**Calculated ionisation energy, electron affinity and minimum direct gap of films that contain gallium**

The following table contains the ionisation energy, electron affinity and minimum direct gap of 6 films that contain gallium. These values were obtained by calculation with vdW-DF-cx, run in VASP. The crystal structures had been relaxed with PBE before these calculations were made.

```
crystal,crystal structure,film,ionisation energy (eV),electron affinity (eV),minimum direct gap (eV)
CsGaS2(001),C2/c,5.5 Å,5.01,2.378,2.65
BaGaCuP2(100),I-4m2,7.9 Å,3.76,3.507,0.25
AlGaTlP3(010),Imm2,4.0 Å,5.36,4.015,1.34
AlGa2Sb2As(11-20),P3m1,8.6 Å,4.87,4.059,0.84
AlGa2As3(010),Imm2,18.3 Å,5.16,4.246,0.97
GaN(110),zinc blende,4.8 Å,5.67,4.512,1.66
```

The minimum direct gap ranged from 0.25 eV for BaGaCuP2(100) to 2.65 eV for CsGaS2(001). Crystals with a higher ionisation energy tended to have a larger minimum direct gap as well. Compared with CsGaS2(001), AlGaTlP3(010) had a higher ionisation energy, 5.36 eV against 5.01 eV, and yet a smaller minimum direct gap, 1.34 eV against 2.65 eV, contrary to the tendency.